**Survey of mean nearest-neighbour distance and formation energy across crystals of space group Cmmm that contain carbon**

This section reports calculated mean nearest-neighbour distance and formation energy for 19 crystals of space group Cmmm that contain carbon. All values come from r2SCAN calculations carried out in the unnamed plane-wave code.

```
crystal    mean nearest-neighbour distance (Å)  formation energy (eV/atom)
MgBeC4                                    1.49                       0.472
BaMgC4                                    1.69                       0.187
SrMgC4                                    1.65                       0.082
W4C3                                      2.15                       0.046
CaMgC4                                    1.61                       0.041
Mo4C3                                     2.15                      -0.064
Ta3VC4                                    2.19                      -0.678
Zr3VC4                                    2.25                      -0.834
TiTa3C4                                   2.21                      -0.860
Ti4C3                                     2.12                      -0.964
V4C3O                                     2.03                      -0.974
Zr3NbC4                                   2.30                      -0.991
Hf2TiC3                                   2.24                      -1.057
Ti4C3O                                    2.13                      -1.547
Zr4C3O                                    2.32                      -1.577
Hf4C3O                                    2.28                      -1.585
Hf3CN2                                    2.27                      -1.694
Hf4CN3                                    2.27                      -1.749
Zr2Hf2CN3                                 2.28                      -1.762
```

At 2.32 Å, the mean nearest-neighbour distance of Zr4C3O exceeds that of every other entry, and at 1.49 Å, the mean nearest-neighbour distance of MgBeC4 is below all the rest. There is a general tendency for the formation energy to be lower where the mean nearest-neighbour distance is larger, although the pattern is not strict. An exception is Zr3VC4 compared with Ti4C3O: although the mean nearest-neighbour distance of Zr3VC4 is larger (2.25 Å against 2.13 Å), its formation energy is higher (-0.834 eV/atom against -1.547 eV/atom). The mean nearest-neighbour distance increases steadily through the series CaMgC4 1.61 Å, SrMgC4 1.65 Å, BaMgC4 1.69 Å, which differs only in one element taken from successive rows of the same group. The formation energies of Zr3VC4 and Zr2Hf2CN3, at -0.834 eV/atom and -1.762 eV/atom, are well apart, even though their mean nearest-neighbour distances are nearly equal at 2.25 Å and 2.28 Å.